Calculated minimum optical phonon frequency, volume per atom and elastic constant C33 of crystals that contain indium

For 12 crystals that contain indium, we calculated the minimum optical phonon frequency, volume per atom and elastic constant C33 with PET-OMat-S+D3(BJ), using UPET. The results are collected in the table below.

```
crystal,structure,min. optical phonon at Γ (cm⁻¹),volume per atom (Å³),C33 (GPa)
In8TeSe6S,R3m,38.81,29.73,34.50
Ga7InTe3Se5,P3m1,12.52,27.03,37.48
InSe,P6_3/mmc,17.52,29.53,39.53
In8Te3Se3S2,P3m1,11.36,30.80,40.41
Ga4In4Se5S3,P3m1,12.12,25.73,41.70
InSbTe2S,R3m,47.83,28.37,48.44
AlIn3Sb3P,R3m,38.47,30.90,92.41
Ga4In3P7,R3m,33.84,22.45,148.15
YScIn2N4,P4mm,102.40,12.83,294.63
Sc3In2N5,I4/mmm,95.36,11.85,311.17
Sc2AlInN4,P4/mmm,-73.18,11.02,320.44
Sc4InN5,I4/mmm,109.63,11.54,350.45
```

- The elastic constant C33 ranges from 34.50 GPa for In8TeSe6S to 350.45 GPa for Sc4InN5.
- Crystals with a larger volume per atom mostly show a lower elastic constant C33, although not every pair need follow this.
- AlIn3Sb3P and Ga7InTe3Se5 run against this pattern. AlIn3Sb3P has the larger volume per atom (30.90 Å³ vs. 27.03 Å³), and still its elastic constant C33, 92.41 GPa, is higher than the 37.48 GPa found for Ga7InTe3Se5.
- The mean elastic constant C33 is 319.17 GPa among the 4 entries that contain scandium and 60.33 GPa among those that do not.

We list imaginary phonon frequencies as negative numbers in the table. Any negative entry therefore shows that the structure is unstable in this form.